This table gives calculated maximum atomic spin moment and maximum gap near the Fermi level for 15 point defects in crystals that contain oxygen. The calculations used PBE and were run in GPAW 26.7.0. The crystal structures were relaxed beforehand with PBEsol.

| crystal | crystal structure | defect | max. spin moment of an atom (μB) | max. gap near the Fermi level (eV) |
|---|---|---|---|---|
| MnN2O6 | Pa-3 | Ag-doped, cell of 36 atoms | 4.2 | 1.19 |
| Fe2S3O12 | R-3 | Co-doped, cell of 34 atoms | 4.0 | 0.46 |
| ZnCdW2O8 | P2 | 12.5% F | 0.6 | 2.77 |
| Hf3TiO8 | I-42m | Ta-doped, cell of 24 atoms | 0.4 | 3.34 |
| ScAl2InO6 | R3 | In vacancy, cell of 39 atoms | 0.3 | 3.37 |
| Al4Bi2O9 | Pbam | Bi vacancy, cell of 29 atoms | 0.3 | 3.07 |
| AlGaO3 | P2_1 | 16.7% N | 0.3 | 2.54 |
| TiO2 | Pnma | 12.5% N | 0.3 | 1.28 |
| ScNbPb2O6 | Amm2 | 16.7% N | 0.3 | 1.78 |
| In2PO5 | P-1 | As-doped, cell of 32 atoms | 0.2 | 0.90 |
| Al2O3 | R-3c | H interstitial, cell of 41 atoms | 0.2 | 2.48 |
| WMoO6 | Cmm2 | 4.17% N | 0.2 | 0.80 |
| Y2Si2O7 | C2/m | Bi-doped, cell of 33 atoms | 0.2 | 2.99 |
| AlGa2InO6 | R3 | Pb-doped, cell of 40 atoms | 0.2 | 1.41 |
| TiSiO4 | P2 | Ga-doped, cell of 36 atoms | 0.1 | 3.74 |

The maximum gap near the Fermi level is largest for Ga-doped TiSiO4 (3.74 eV) and smallest for Co-doped Fe2S3O12 (0.46 eV). Sorting by maximum gap near the Fermi level leaves the maximum atomic spin moment scattered without a visible pattern.